# Computed density and formation energy for crystals of space group Amm2

In this section I turn to 15 crystals of space group Amm2. Their density and formation energy, as listed below, come from calculations with PBEsol that I carried out in the unnamed plane-wave code.

```
crystal      density (g/cm³)  formation energy (eV/atom)
SiGe3SnPb2C              6.7                       0.499
Si3Ge3SnC                4.6                       0.214
InCuSn                   8.1                       0.060
Ni5AgAu7Sn3             14.0                       0.015
Si5Ge3                   3.5                       0.011
In4As3P                  5.4                      −0.193
Ti2Al5Ag                 4.5                      −0.308
TiTaSi4                  6.6                      −0.522
Th2FeReB8               10.3                      −0.574
Pd5PtSi3                10.7                      −0.768
Ta5V3N8                 12.5                      −1.245
Hf3Ta5N8                15.0                      −1.452
RbZr2FeO6                4.9                      −2.413
SrTi2SnO6                5.5                      −2.794
Ti5NbO10                 4.4                      −2.903
```

Between density and formation energy the table shows no evident connection. The mean formation energy is −2.703 eV/atom for the 3 crystals that contain oxygen and −0.355 eV/atom for all the others.